Crystals of space group R3m that contain phosphorus: mean nearest-neighbour distance, maximum zone-centre phonon frequency without LO shift and minimum optical phonon frequency

The mean nearest-neighbour distance, maximum zone-centre phonon frequency without LO shift and minimum optical phonon frequency of 9 crystals of space group R3m that contain phosphorus were calculated with tblite 0.8.0 at the GFN1-xTB level and are collected in the table. The mean atomic mass column is derived from the formula and is not a result of the runs.

| crystal | mean nearest-neighbour distance (Å) | max. phonon at Γ, no LO shift (cm⁻¹) | min. optical phonon at Γ (cm⁻¹) | mean atomic mass (u) |
|---|---|---|---|---|
| GaAlP2 | 2.407 | 371.14 | 83 | 39.66 |
| B4SbAs2P | 2.031 | 763.32 | 82 | 43.23 |
| B5SbAs2P2 | 2.018 | 782.67 | 73 | 38.76 |
| Al2Ga3As2P3 | 2.422 | 417.72 | 43 | 50.59 |
| InB3P4 | 2.031 | 780.82 | 33 | 33.89 |
| Al2Ga5As5P2 | 2.443 | 359.70 | 31 | 59.94 |
| GaIn4As2P3 | 2.539 | 359.88 | 24 | 77.18 |
| Al4SbP3 | 2.395 | 457.14 | 22 | 40.33 |
| Ga3SbP4 | 2.442 | 341.16 | -29 | 56.85 |

GaIn4As2P3 has the largest mean nearest-neighbour distance in the table (2.539 Å), and B5SbAs2P2 the smallest mean nearest-neighbour distance (2.018 Å). On the whole, the maximum zone-centre phonon frequency without LO shift is lower where the mean nearest-neighbour distance is larger. One exception is GaIn4As2P3, whose mean nearest-neighbour distance of 2.539 Å is larger than the 2.442 Å of Ga3SbP4, whilst its maximum zone-centre phonon frequency without LO shift, 359.88 cm⁻¹, is higher than 341.16 cm⁻¹. The phonon frequencies below give imaginary modes as negative values. Such a mode means the structure cannot be stable in this form.